Below you find the elastic constant C12, volume per atom, elastic constant C11 and estimated Vickers hardness for 11 crystals that contain aluminium. The numbers are calculated values. We used PET-OMAD-S in UPET.

```
crystal     structure  C12 (GPa)  volume per atom (Å³)  C11 (GPa)  estimated Vickers hardness (GPa)
AlB2SbP2        I-4m2         37                16.312      197.5                               9.9
Al4AsP3         P-4m2         35                21.039      141.9                               6.2
AlAs             Pa-3         43                20.981      113.7                               5.8
Al3InP4         P-4m2         36                21.590      136.8                               5.7
Al3As2P          P3m1         48                22.047      130.2                               5.7
Al3SbAs2         P3m1         38                24.873      107.6                               4.9
AlGa2InAs4      P-42m         46                24.096       88.1                               4.9
Al2BSb3          P3m1         35                25.204       98.2                               4.5
AlIn4As5        I-4m2         25                27.098       96.0                               3.9
InAlSb2           R3m         30                31.750       84.1                               3.8
InAlSb2         P-4m2         19                31.720       84.7                               3.6
```

The estimated Vickers hardness and the volume per atom mostly move in opposite directions here. Where the estimated Vickers hardness is higher, the volume per atom is usually smaller. Compare Al4AsP3 with AlAs. The estimated Vickers hardness is 6.2 GPa for Al4AsP3 and 5.8 GPa for AlAs. By the tendency, you would expect the opposite of what we find: the volume per atom of Al4AsP3 is larger, 21.039 Å³ against 20.981 Å³. The mean estimated Vickers hardness is 6.9 GPa for the 4 crystals that contain phosphorus. It is 4.5 GPa for all the others. The highest estimated Vickers hardness belongs to AlB2SbP2 (9.9 GPa). The lowest estimated Vickers hardness belongs to InAlSb2 (P-4m2) (3.6 GPa).